### Table of elastic constant C33, Debye temperature and mean nearest-neighbour distance for crystals of space group P3m1 that contain sulfur

We look at 20 crystals of space group P3m1 that contain sulfur in this table. The elastic constant C33, Debye temperature and mean nearest-neighbour distance were calculated with PBEsol, using VASP.

| crystal | C33 (GPa) | elastic Debye temperature (K) | mean nearest-neighbour distance (Å) |
|---|---|---|---|
| Hg3Te2S | 75.7 | 139.5 | 2.684 |
| Hg4Se3S | 85.0 | 147.8 | 2.618 |
| MgHg2Te2S | 70.0 | 152.3 | 2.640 |
| CdHgSeS | 88.4 | 168.8 | 2.563 |
| Cd2TeS | 80.2 | 174.2 | 2.600 |
| Zn2Hg2TeS3 | 112.3 | 188.2 | 2.444 |
| Zn3HgTe2S2 | 112.4 | 206.2 | 2.429 |
| MgCd2TeS2 | 82.5 | 207.5 | 2.560 |
| Mg2HgSeS2 | 85.0 | 218.5 | 2.489 |
| Zn2CdHgSe2S2 | 114.0 | 221.3 | 2.406 |
| MgCd2SeS2 | 89.3 | 224.6 | 2.521 |
| Mg3TeSeS | 76.9 | 237.8 | 2.545 |
| Mg3CdTeS3 | 76.5 | 244.1 | 2.500 |
| Mg6TeSe3S2 | 76.5 | 248.5 | 2.526 |
| Zn2CdTeS2 | 108.6 | 250.3 | 2.430 |
| Zn3HgSeS3 | 133.4 | 260.4 | 2.365 |
| Mg2Zn2TeS3 | 106.5 | 275.4 | 2.419 |
| BeHgS2 | 182.9 | 277.1 | 2.194 |
| CuSbS2 | 132.2 | 299.0 | 2.377 |
| Zn2BeS3 | 167.3 | 420.0 | 2.205 |

The mean nearest-neighbour distance spans a range from 2.194 Å for BeHgS2 to 2.684 Å for Hg3Te2S. Crystals with a larger mean nearest-neighbour distance tend to have a lower elastic constant C33. Take Hg4Se3S and Mg3CdTeS3. The mean nearest-neighbour distance of Hg4Se3S is larger, 2.618 Å against 2.500 Å. But its elastic constant C33 is higher, 85.0 GPa against 76.5 GPa.